Calculated minimum direct gaps of crystals that contain lead

Calculations with PBEsol in GPAW 26.7.0 gave the minimum direct gaps shown here. The set covers 19 crystals that contain lead. Before these calculations, the geometries were relaxed with rev-vdW-DF2. Mean atomic mass comes from the formula, not from the calculations. Calculations like these do not tell whether a crystal can actually be made. Several of the crystals here exist only on paper.

| crystal | structure | mean atomic mass (u) | minimum direct gap (eV) |
|---|---|---|---|
| Pb4TeSeS2 | Pmm2 | 137 | 0.4 |
| Pb4Se3S | Pmm2 | 137 | 0.7 |
| Pb2Bi2Se5 | P-3m1 | 136 | 0.3 |
| SrPbSbI | R3m | 136 | 1.3 |
| ZnPbTe2 | P-6m2 | 132 | 0.7 |
| Pb2SeS | P4/nmm | 131 | 0.2 |
| Pb4SeS3 | P4/mmm | 125 | 0.2 |
| PbBr2 | P6_3mc | 122 | 2.4 |
| SrPbPI | R3m | 113 | 1.6 |
| ZnPbSe2 | P-6m2 | 108 | 0.3 |
| SnPbO2 | P2_1/m | 89 | 1.9 |
| SnPbO2 | Pma2 | 89 | 1.8 |
| GePbO2 | P4/nmm | 78 | 1.5 |
| Pb3SO6 | P2_1/m | 75 | 2.8 |
| SnPbO3 | P4mm | 75 | 2.0 |
| PbZrO3 | P4mm | 69 | 2.5 |
| MgPbO2 | P4/nmm | 66 | 1.8 |
| PbTiO3 | P4mm | 61 | 2.2 |
| TiPbCl6 | R3 | 58 | 2.0 |

A larger minimum direct gap usually goes with a lower mean atomic mass in this table. Not all pairs follow the trend. PbBr2 has a larger minimum direct gap than MgPbO2 (2.4 eV vs. 1.8 eV). Its mean atomic mass is higher, though: 122 u vs. 66 u. The 6 crystals that contain selenium have a mean minimum direct gap of 0.3 eV. The rest average 1.9 eV.